# Data on maximum atomic spin moment and maximum gap near the Fermi level for point defects in crystals that contain selenium

Using the unnamed code at the r2SCAN+rVV10 level, we calculated the maximum atomic spin moment and maximum gap near the Fermi level of 12 point defects in crystals that contain selenium. The table summarizes the results.

| crystal | crystal structure | defect | max. spin moment of an atom (μB) | max. gap near the Fermi level (eV) |
|---|---|---|---|---|
| GaIn3Se4 | P3m1 | Ga vacancy, cell of 31 atoms | 0.1 | 0.29 |
| Ag3SeNO3 | R3c | Bi-doped, cell of 32 atoms | 0.1 | 0.49 |
| WMo2Te4Se2 | P-6m2 | As-doped, cell of 36 atoms | 0.2 | 0.37 |
| GeSe2 | I-42d | Bi-doped, cell of 48 atoms | 0.3 | 0.74 |
| HfSe2 | CdI2 type | Re-doped, cell of 54 atoms | 2.0 | 0.62 |
| GeSe | Pnma | Co-doped, cell of 32 atoms | 2.4 | 0.72 |
| InSe | P-6m2 | 6.25% Fe | 3.4 | 0.51 |
| GaTlSeS | P-6m2 | Fe-doped, cell of 32 atoms | 3.5 | 0.30 |
| GaCuSe2 | I-42d | Fe-doped, cell of 32 atoms | 3.6 | 0.21 |
| PbSe | rock salt | Cr-doped, cell of 54 atoms | 3.8 | 0.39 |
| MgMnCr4Se8 | F-43m | Cd-doped, cell of 28 atoms | 4.3 | 0.43 |
| MgSe | zinc blende | Mn-doped, cell of 54 atoms | 4.5 | 2.87 |

The data give no clear link between the maximum gap near the Fermi level and the maximum atomic spin moment.